### Computed minimum direct gaps for a set of crystals of space group I-4

The table below lists the minimum direct gaps of 7 crystals of space group I-4, calculated with G0W0@PBEsol in VASP 6.6.1. Before these calculations, all structures had been relaxed with r2SCAN. Note on the mean atomic mass: it follows from the composition and is not an output of the calculations.

| crystal | minimum direct gap (eV) | mean atomic mass (u) |
|---|---|---|
| Si9Pb | 1.46 | 46 |
| AgSnBO4 | 2.94 | 43 |
| AgGeBO4 | 4.55 | 36 |
| AgSiBO4 | 5.54 | 30 |
| BAsO4 | 8.15 | 25 |
| VBO4 | 5.31 | 21 |
| BPO4 | 10.85 | 18 |

Of the crystals listed, BPO4 has the largest minimum direct gap (10.85 eV) and Si9Pb the smallest (1.46 eV). There is a broad tendency for a higher mean atomic mass to go with a smaller minimum direct gap. Compare AgSiBO4 with VBO4: the former has the higher mean atomic mass, at 30 u against 21 u, but its minimum direct gap of 5.54 eV is larger than the 5.31 eV of VBO4. A steady fall in the minimum direct gap is seen when a single element is taken down its group: AgSiBO4 5.54 eV, AgGeBO4 4.55 eV, AgSnBO4 2.94 eV.